**Calculated lattice parameter a and density for a set of crystals of space group Fm-3m that contain oxygen**

The lattice parameter a and density of 13 crystals of space group Fm-3m that contain oxygen were determined by PET-OMat-S calculations in UPET and are presented below. Unlike the other columns, the mean atomic mass is determined by the formula alone and not by the calculations.

```
crystal,mean atomic mass (u),a (Å),density (g/cm³)
SrRu2SnO6,50.45,7.935,6.7
Sr2ZrFeO6,41.83,8.068,5.3
Ba2FeTeO6,55.41,8.290,6.5
La2TiRuO6,52.28,7.916,7.0
LaAl2BiO6,49.78,7.596,7.5
Al2SnPbO6,47.59,7.573,7.3
LaAl2FeO6,34.47,7.499,5.4
Sr2CaWO6,49.52,8.371,5.6
Ti2SnPbO6,51.76,7.920,6.9
NiMoPb2O6,66.50,8.005,8.6
Ba2TaRuO6,65.27,8.177,7.9
Ca2CrReO6,41.44,7.809,5.8
Ba2MnMoO6,52.15,8.289,6.1
```

With some exceptions, the crystals with a higher density also show a higher mean atomic mass. This tendency is not without exceptions. Although LaAl2BiO6 has the higher density (7.5 g/cm³ against 6.5 g/cm³ for Ba2FeTeO6), its mean atomic mass of 49.78 u is lower than that of Ba2FeTeO6, 55.41 u. The lower density of Ba2FeTeO6 relative to LaAl2BiO6, despite its heavier atoms, follows from the volume per atom: 14.2 Å³ for Ba2FeTeO6 against 11.0 Å³ for LaAl2BiO6. Another deviation is found for Al2SnPbO6 relative to Ba2MnMoO6. Despite a higher density (7.3 g/cm³ versus 6.1 g/cm³), Al2SnPbO6 has a mean atomic mass of 47.59 u, which is lower than the 52.15 u obtained for Ba2MnMoO6. For Ba2MnMoO6 the volume per atom is 14.2 Å³, whereas for Al2SnPbO6 it is 10.9 Å³. This difference outweighs the heavier atoms of Ba2MnMoO6, which is consequently the less dense crystal. The highest density in the table, 8.6 g/cm³, belongs to NiMoPb2O6, and the lowest, 5.3 g/cm³, to Sr2ZrFeO6. For the 3 entries that contain lead, the mean density amounts to 7.6 g/cm³, as against 6.4 g/cm³ for the rest.